Below are 9 bismuth-doped crystals that contain sulfur with their density of states near the Fermi level, change in volume per atom and substitution energy, as calculated in VASP with PBE+D3(BJ).

<table>
<tr><th>crystal</th><th>crystal structure</th><th>defect</th><th>DOS within 0.4 eV of the Fermi level (states/eV per atom)</th><th>change in volume (%)</th><th>substitution energy (eV)</th></tr>
<tr><td>NbWSe2S2</td><td>P3m1</td><td>Bi-doped, cell of 24 atoms</td><td>0.266</td><td>5.31</td><td>4.6</td></tr>
<tr><td>NbWSeS3</td><td>P3m1</td><td>Bi-doped, cell of 24 atoms</td><td>0.280</td><td>3.87</td><td>4.8</td></tr>
<tr><td>TiMoS4</td><td>P-6m2</td><td>Bi-doped, cell of 24 atoms</td><td>0.297</td><td>3.32</td><td>1.7</td></tr>
<tr><td>TaWSe2S2</td><td>P3m1</td><td>Bi-doped, cell of 36 atoms</td><td>0.313</td><td>2.58</td><td>4.6</td></tr>
<tr><td>Sn2TeSeS2</td><td>P3m1</td><td>Bi-doped, −0.75% biaxial strain in the (0001) plane, cell of 24 atoms</td><td>0.278</td><td>2.51</td><td>-0.1</td></tr>
<tr><td>NbWSe3S</td><td>P3m1</td><td>Bi-doped, cell of 24 atoms</td><td>0.322</td><td>1.46</td><td>1.5</td></tr>
<tr><td>TiSeS</td><td>P3m1</td><td>Bi-doped, cell of 36 atoms</td><td>0.368</td><td>1.14</td><td>1.5</td></tr>
<tr><td>ReMoTeS3</td><td>P3m1</td><td>Bi-doped, cell of 24 atoms</td><td>0.295</td><td>0.69</td><td>0.1</td></tr>
<tr><td>ReMoTe2S2</td><td>P3m1</td><td>Bi-doped, cell of 24 atoms</td><td>0.319</td><td>0.52</td><td>-0.1</td></tr>
</table>

If we split the table, the 4 crystals that contain tungsten average 3.9 eV in substitution energy, and the remaining ones 0.6 eV. On the whole, the change in volume per atom and the substitution energy go up together: a larger change in volume per atom tends to come with a higher substitution energy. The trend breaks for Bi-doped Sn2TeSeS2 and Bi-doped TiSeS. Bi-doped Sn2TeSeS2 has a change in volume per atom of 2.51 % and Bi-doped TiSeS one of 1.14 %, yet the substitution energy is -0.1 eV for Bi-doped Sn2TeSeS2 and 1.5 eV for Bi-doped TiSeS, so lower for Bi-doped Sn2TeSeS2. These are neutral defects, with energies given for exchange of atoms with the pure elements.